## Values of electron affinity, band gap and ionisation energy across sheets that contain tellurium

Calculations with PBEsol in VASP give the electron affinity, band gap and ionisation energy of 10 sheets that contain tellurium, collected in the table.

| crystal | electron affinity (eV) | band gap (eV) | ionisation energy (eV) |
|---|---|---|---|
| Bi4Sb2Te2S7 | 5.0 | 0.936 | 5.980 |
| Bi4Sb2Te3S6 | 4.9 | 0.651 | 5.544 |
| Bi3Sb3Te2Se3S4 | 4.9 | 0.684 | 5.558 |
| Bi6Te6Se2S | 4.6 | 0.839 | 5.427 |
| Pt3Te4S2 | 4.3 | 0.443 | 4.728 |
| In12TeSe10S | 4.3 | 1.685 | 5.950 |
| Pt3Te2Se4 | 4.2 | 1.086 | 5.326 |
| MnBiSbTe4 | 4.1 | 0.356 | 4.494 |
| WMo2Te2S4 | 3.7 | 1.472 | 5.192 |
| Ge4TeSe2S | 3.4 | 0.884 | 4.266 |

Among these crystals, the ionisation energy of Bi4Sb2Te2S7 is highest, at 5.980 eV. That of Ge4TeSe2S is lowest, at 4.266 eV. Crystals with a larger electron affinity tend to have a higher ionisation energy as well. Compared with In12TeSe10S, Bi4Sb2Te3S6 has a larger electron affinity, 4.9 eV against 4.3 eV, and nevertheless a lower ionisation energy, 5.544 eV against 5.950 eV.